# Computed surface energy and mean nearest-neighbour distance of films with (101) faces

Tabulated are calculated surface energy and mean nearest-neighbour distance (EAM, LAMMPS 22 Jul 2025) for 12 films with (101) faces.

| crystal | crystal structure | film | surface energy (J/m²) | mean nearest-neighbour distance (Å) |
|---|---|---|---|---|
| TiAu4(101) | I4/m | 10.1 Å | 1.18 | 2.766 |
| AuPt(101) | P4/mmm | 3.7 Å | 1.16 | 2.712 |
| Ta2Co(101) | I4/mcm | 3.9 Å | 2.29 | 2.604 |
| Zr2Ni(101) | I4/mcm | 4.0 Å | 1.96 | 2.723 |
| W4Mo3(101) | I4/mmm | 9.3 Å | 2.86 | 2.711 |
| FeNi(101) | P4/mmm | 10.1 Å | 1.76 | 2.427 |
| Al3Cu2(101) | I4/mmm | 8.2 Å | 1.39 | 2.542 |
| TiMo5(101) | P4/mmm | 12.0 Å | 2.32 | 2.708 |
| Zr2Al(101) | I4/mcm | 4.2 Å | 1.21 | 2.920 |
| Ta3WMo2(101) | P4/mmm | 9.1 Å | 2.57 | 2.747 |
| AlCu(101) | P4/mmm | 10.7 Å | 1.50 | 2.567 |
| CoPt(101) | P4/mmm | 10.9 Å | 2.41 | 2.578 |

The mean nearest-neighbour distance ranges from 2.427 Å for FeNi(101) to 2.920 Å for Zr2Al(101). Mean nearest-neighbour distance and surface energy show no clear relation in this table. For Zr2Ni(101) and W4Mo3(101), the mean nearest-neighbour distances are close (2.723 Å, 2.711 Å), the surface energies distinctly apart (1.96 J/m², 2.86 J/m²).